Each row is one of 10 antimony-doped crystals. The columns give the distance to the site's neighbours, change in volume per atom and substitution energy. These are calculated values (PET-OMat-S, UPET 0.3.1).

```
crystal      crystal structure                      defect  mean distance to neighbours (Å)  change in volume (%)  substitution energy (eV)
Si3Ge3N8                   P-6  Sb-doped, cell of 28 atoms                             1.98                  4.21                     5.708
MoP2                    Cmc2_1  Sb-doped, cell of 36 atoms                             2.43                  1.90                     1.520
CaMgF4                    Cmmm  Sb-doped, cell of 24 atoms                             2.44                  6.04                     5.724
GaP                zinc blende  Sb-doped, cell of 54 atoms                             2.57                  1.42                     1.112
Si5Ge                     C2/m  Sb-doped, cell of 24 atoms                             2.59                  1.84                     0.920
Si5Ge3                   P-43m  Sb-doped, cell of 64 atoms                             2.60                  1.01                     0.744
Hg2SeS                    P3m1  Sb-doped, cell of 36 atoms                             2.74                  1.14                     1.196
In4CuAg3Te8                P-4  Sb-doped, cell of 32 atoms                             2.74                 -0.23                     0.909
Sn2Pb3S5                  C2/m  Sb-doped, cell of 30 atoms                             3.06                  2.23                     1.528
LaSn3               Cu3Au type  Sb-doped, cell of 32 atoms                             3.42                  0.12                    -0.060
```

Of all crystals in the table, Sb-doped CaMgF4 has the highest substitution energy (5.724 eV). Sb-doped LaSn3 has the lowest substitution energy (-0.060 eV). Crystals with a higher substitution energy tend to have a larger change in volume per atom as well. Not all crystals follow it. Sb-doped Hg2SeS has a higher substitution energy than Sb-doped Si5Ge, 1.196 eV versus 0.920 eV. Its change in volume per atom, however, is smaller: 1.14 % versus 1.84 %.

We treat neutral defects only. The energies assume exchange of atoms with the pure elements.